The values in the following table are distance to the site's neighbours and substitution energy for 10 point defects in crystals that contain sulfur, all computed with PET-OMat-S+D3(BJ) in UPET 0.3.1.

| crystal | crystal structure | defect | mean distance to neighbours (Å) | substitution energy (eV) |
|---|---|---|---|---|
| Sn3Se5S | P3m1 | Cl-doped, cell of 36 atoms | 2.81 | −0.72 |
| MoS2 | P6_3/mmc | As-doped, +1.5% biaxial strain in the (0001) plane, cell of 24 atoms | 2.57 | 1.64 |
| WMoSe2S2 | P3m1 | P-doped, cell of 36 atoms | 2.43 | 0.93 |
| ZnS | P6_3mc | Pt-doped, cell of 32 atoms | 2.36 | 3.08 |
| In2SeS | – | Te-doped, sheet, cell of 36 atoms | 2.82 | 0.56 |
| WSeS | P-6m2 | Cr-doped, cell of 36 atoms | 2.44 | 0.15 |
| PtSnSe2S2 | P3m1 | Ga-doped, cell of 24 atoms | 2.56 | 0.05 |
| Hf2TiSe3S3 | P3m1 | I-doped, cell of 36 atoms | 2.85 | −0.27 |
| Ga2S3 | Cc | As-doped, cell of 40 atoms | 2.42 | 2.00 |
| HfSnSeS3 | P3m1 | Cl-doped, cell of 24 atoms | 2.65 | −0.30 |

On the whole, the substitution energy falls as the distance to the site's neighbours rises: where the distance to the site's neighbours is larger, the substitution energy is mostly lower. The tendency does not hold for As-doped MoS2 and Cr-doped WSeS. Although As-doped MoS2 has the larger distance to the site's neighbours, 2.57 Å compared with 2.44 Å, its substitution energy of 1.64 eV is higher than the 0.15 eV of Cr-doped WSeS.

The energies listed are for neutral defects, where atoms are exchanged with the pure elements.